The table below lists the maximum zone-centre phonon frequency without LO shift, shear modulus, elastic constant C33 and minimum optical phonon frequency of 9 crystals that contain niobium, all of which I calculated with MACE-MPA-0 in MACE.

\begin{tabular}{lrrrrr}
\hline
crystal & structure & max. phonon at Γ, no LO shift (cm⁻¹) & shear modulus (GPa) & C33 (GPa) & min. optical phonon at Γ (cm⁻¹) \\
\hline
NaLaNb2O6 & P4/mmm & 566 & 56 & 348.4 & -104.74 \\
TaNbSiC & P4/mmm & 439 & 103 & 450.6 & -30.42 \\
Ti3Nb2N5 & I4/mmm & 544 & 127 & 540.3 & 72.12 \\
Ta3Nb3B4C2 & P-3m1 & 687 & 188 & 525.3 & 87.80 \\
TiNbO4 & P-42\_1m & 581 & 74 & 300.6 & 89.54 \\
Ti2Nb2VN5 & R3m & 559 & 127 & 354.6 & 94.22 \\
SrNb3C6 & R3m & 1115 & 53 & 209.5 & 96.15 \\
Ta2NbVC4 & P4/mmm & 585 & 203 & 706.2 & 117.36 \\
YNbSi2O8 & I-4m2 & 994 & 74 & 435.3 & 127.38 \\
\hline
\end{tabular}

No crystal here exceeds the minimum optical phonon frequency of YNbSi2O8, which is 127.38 cm⁻¹, and none falls below that of NaLaNb2O6, which is -104.74 cm⁻¹. On the whole, the minimum optical phonon frequency is higher where the maximum zone-centre phonon frequency without LO shift is higher. The tendency does not hold for NaLaNb2O6 and Ti3Nb2N5: with 566 cm⁻¹ the maximum zone-centre phonon frequency without LO shift of NaLaNb2O6 is higher than the 544 cm⁻¹ of Ti3Nb2N5, while the minimum optical phonon frequency of NaLaNb2O6, -104.74 cm⁻¹, is lower than that of Ti3Nb2N5, 72.12 cm⁻¹. With maximum zone-centre phonon frequencies without LO shift of 566 cm⁻¹ and 559 cm⁻¹, NaLaNb2O6 and Ti2Nb2VN5 are almost alike in this respect. Their minimum optical phonon frequencies, -104.74 cm⁻¹ and 94.22 cm⁻¹, are not.

A negative entry in the phonon table is not a true negative frequency but an imaginary one, and it tells me that the structure cannot be stable in this form.